**Band gaps in a set of crystals of space group R3m that contain arsenic**

The following table contains calculated values: the band gaps of 9 crystals of space group R3m that contain arsenic, obtained with RPBE in SIESTA 5.4.2. The geometries entering these calculations come from an earlier relaxation with PBE. Of the quantities listed, only the mean atomic mass is obtained from the formula rather than from the calculations.

\begin{tabular}{lrr}
\hline
crystal & band gap (eV) & mean atomic mass (u) \\
\hline
In2SbAs & 0.0 & 107 \\
AlAuAsI & 1.1 & 106 \\
AlIn4As5 & 0.0 & 86 \\
In5As2P2N & 0.0 & 80 \\
CrCuAsI & 0.0 & 79 \\
CrCuAsBr & 0.4 & 68 \\
Ga2AsP & 1.0 & 61 \\
Al2In2AsP3 & 1.5 & 56 \\
Ga5AsP4 & 1.4 & 55 \\
\hline
\end{tabular}

A tendency can be seen in the table: a higher mean atomic mass mostly comes with a smaller band gap. Compare AlAuAsI with CrCuAsI. The mean atomic mass is higher for AlAuAsI (106 u, against 79 u), while the band gap of AlAuAsI is larger (1.1 eV, against 0.0 eV). With mean atomic mass values of 107 u and 106 u, In2SbAs and AlAuAsI are close in this respect. Their band gaps, 0.0 eV and 1.1 eV, are not. Averaged over the 4 crystals that contain phosphorus, the band gap is 1.0 eV. For the remaining crystals the mean is 0.3 eV.